**Computed values for crystals that contain yttrium: minimum direct gaps**

The following table gives calculated values for 10 crystals that contain yttrium: the minimum direct gaps, obtained with PBE in SIESTA 5.4.2. The crystal structures were relaxed beforehand with PBEsol. The mean atomic mass in the table is fixed by the formula of each crystal, so no calculation is needed for it.

```
crystal            minimum direct gap (eV)  mean atomic mass (u)
YAlO3 (R-3c)                          5.15                    33
YScAlN3 (Imm2)                        1.08                    34
LuYSi2O7 (C2)                         4.91                    39
Y3AlN4 (Cmmm)                         0.35                    44
LaYGa2O6 (P4/mmm)                     3.55                    46
YSc2In2N5 (R3m)                       1.74                    48
YAl2Ga2InP6 (Cm)                      1.32                    49
La2YAlO6 (P3m1)                       2.87                    49
Y2ScInN4 (C2/m)                       1.42                    49
Lu4Y2O9 (R3)                          4.19                    68
```

No clear connection between the mean atomic mass and the minimum direct gap can be read from this table. Of the crystals in the table, YAlO3 has the largest minimum direct gap (5.15 eV) and Y3AlN4 has the smallest minimum direct gap (0.35 eV).